Calculated density of states near the Fermi level and lattice parameter a for crystals of the CsCl type

This table gives calculated density of states near the Fermi level and lattice parameter a for 15 crystals of the CsCl type. All values come from SCAN calculations that we run in VASP.

| crystal | DOS within 0.2 eV of the Fermi level (states/eV per atom) | a (Å) |
|---|---|---|
| ReW | 0.8 | 3.11 |
| ScNi | 0.6 | 3.14 |
| ZrPd | 1.0 | 3.32 |
| AgPt | 1.2 | 3.17 |
| MnNi | 0.5 | 2.91 |
| ScCu | 0.6 | 3.23 |
| LiZr | 1.0 | 3.36 |
| TiAl | 1.0 | 3.17 |
| GaNi | 0.4 | 2.87 |
| TaRu | 1.4 | 3.14 |
| ZrOs | 0.2 | 3.26 |
| HfPd | 0.8 | 3.28 |
| SnSb | 0.6 | 3.77 |
| TiPd | 1.4 | 3.15 |
| HfOs | 0.1 | 3.21 |

Sorting the crystals by lattice parameter a does not bring the density of states near the Fermi level into any clear order. The mean lattice parameter a is 2.97 Å for the 3 crystals that contain nickel, compared with 3.26 Å for the rest of the table. SnSb has the largest lattice parameter a in the table (3.77 Å), and GaNi has the smallest lattice parameter a (2.87 Å).